## The band gap and formation energy of crystals of the CsCl type from calculations

This table gives calculated band gap and formation energy for 6 crystals of the CsCl type. All values come from PBE calculations that we run in the unnamed plane-wave code.

| crystal | band gap (eV) | formation energy (eV/atom) |
|---|---|---|
| LiH | 0.7 | -0.18 |
| TiCo | 0.0 | -0.38 |
| SrTe | 0.9 | -1.51 |
| BaS | 1.6 | -1.92 |
| CaO | 2.8 | -2.46 |
| KF | 6.3 | -2.61 |

Crystals with a larger band gap tend to have a lower formation energy. The trend breaks for LiH and TiCo. Although the band gap of LiH is larger (0.7 eV, compared with 0.0 eV for TiCo), the formation energy of LiH is higher (-0.18 eV/atom, compared with -0.38 eV/atom).

The band gaps here come from PBE, which usually underestimates them relative to measurement.